Data brief: density and mean nearest-neighbour distance of crystals that contain nickel

Using LDA in GPAW, the density and mean nearest-neighbour distance were calculated for 10 crystals that contain nickel, and the results are tabulated below.

| crystal | structure | density (g/cm³) | mean nearest-neighbour distance (Å) |
|---|---|---|---|
| Mg3Ni | Cu3Au type | 3.3 | 2.854 |
| Al6NiCu | P-6m2 | 4.1 | 2.442 |
| Ti3NiSi4 | Pm | 4.9 | 2.406 |
| Y3Al3Ni2Pd | P-6 | 6.0 | 2.650 |
| ZrHfNi4Si4 | Cmmm | 7.9 | 2.350 |
| GaNi3N | Pm-3m | 8.6 | 1.999 |
| CoNi | P4/mmm | 9.7 | 2.402 |
| InNi2 | P6_3/mmc | 9.9 | 2.464 |
| NiPtSiGe | Pmn2_1 | 10.7 | 2.376 |
| LuNi2Sn | Heusler | 11.3 | 2.698 |

In this table the mean nearest-neighbour distance and the density show no clear relation. The density of LuNi2Sn is the highest in the table, at 11.3 g/cm³, and that of Mg3Ni the lowest, at 3.3 g/cm³. The mean nearest-neighbour distance is almost equal for Ti3NiSi4 and NiPtSiGe, at 2.406 Å and 2.376 Å, yet their density differs clearly, 4.9 g/cm³ against 10.7 g/cm³.